The table below lists 11 crystals that contain tellurium with their density of states near the Fermi level, formation energy, density and mean nearest-neighbour distance. All values were calculated with rev-vdW-DF2 in VASP.

```json
[
  {"crystal": "ReWTeSe3", "structure": "P3m1", "DOS within 0.2 eV of the Fermi level (states/eV per atom)": 0.5, "formation energy (eV/atom)": -0.17, "density (g/cm³)": 9.289, "mean nearest-neighbour distance (Å)": 2.57},
  {"crystal": "ReWTe2S2", "structure": "P-6m2", "DOS within 0.2 eV of the Fermi level (states/eV per atom)": 0.3, "formation energy (eV/atom)": -0.18, "density (g/cm³)": 8.819, "mean nearest-neighbour distance (Å)": 2.57},
  {"crystal": "CrWTe4", "structure": "P-6m2", "DOS within 0.2 eV of the Fermi level (states/eV per atom)": 0.4, "formation energy (eV/atom)": -0.04, "density (g/cm³)": 8.088, "mean nearest-neighbour distance (Å)": 2.71},
  {"crystal": "Ni2SbTe2", "structure": "P6_3/mmc", "DOS within 0.2 eV of the Fermi level (states/eV per atom)": 0.5, "formation energy (eV/atom)": -0.28, "density (g/cm³)": 7.870, "mean nearest-neighbour distance (Å)": 2.58},
  {"crystal": "Hf2TeSe2S", "structure": "P3m1", "DOS within 0.2 eV of the Fermi level (states/eV per atom)": 0.4, "formation energy (eV/atom)": -1.12, "density (g/cm³)": 7.395, "mean nearest-neighbour distance (Å)": 2.68},
  {"crystal": "Mg2Hg2Te2SeS", "structure": "P4mm", "DOS within 0.2 eV of the Fermi level (states/eV per atom)": 0.3, "formation energy (eV/atom)": -0.54, "density (g/cm³)": 6.895, "mean nearest-neighbour distance (Å)": 2.75},
  {"crystal": "TaMoTeS3", "structure": "P3m1", "DOS within 0.2 eV of the Fermi level (states/eV per atom)": 0.5, "formation energy (eV/atom)": -0.90, "density (g/cm³)": 6.861, "mean nearest-neighbour distance (Å)": 2.50},
  {"crystal": "ZrMoTe3Se", "structure": "P3m1", "DOS within 0.2 eV of the Fermi level (states/eV per atom)": 0.3, "formation energy (eV/atom)": -0.61, "density (g/cm³)": 6.804, "mean nearest-neighbour distance (Å)": 2.75},
  {"crystal": "V2TeI2O", "structure": "P4mm", "DOS within 0.2 eV of the Fermi level (states/eV per atom)": 0.9, "formation energy (eV/atom)": -1.01, "density (g/cm³)": 6.130, "mean nearest-neighbour distance (Å)": 2.52},
  {"crystal": "GaInTeSe2", "structure": "Cm", "DOS within 0.2 eV of the Fermi level (states/eV per atom)": 0.2, "formation energy (eV/atom)": -0.35, "density (g/cm³)": 5.986, "mean nearest-neighbour distance (Å)": 2.66},
  {"crystal": "Ti2PTe2", "structure": "R-3m", "DOS within 0.2 eV of the Fermi level (states/eV per atom)": 0.5, "formation energy (eV/atom)": -0.95, "density (g/cm³)": 5.846, "mean nearest-neighbour distance (Å)": 2.60}
]
```

The highest density in the table belongs to ReWTeSe3, with 9.289 g/cm³, and the lowest to Ti2PTe2, with 5.846 g/cm³. On the whole, a higher density tends to come with a higher formation energy.

An exception: Hf2TeSe2S has a density of 7.395 g/cm³ and GaInTeSe2 one of 5.986 g/cm³, so the density of Hf2TeSe2S is higher. Even so, the formation energy of Hf2TeSe2S (−1.12 eV/atom) is lower than that of GaInTeSe2 (−0.35 eV/atom). If you take only the 3 crystals that contain tungsten, the mean density is 8.732 g/cm³, compared with 6.723 g/cm³ for the rest.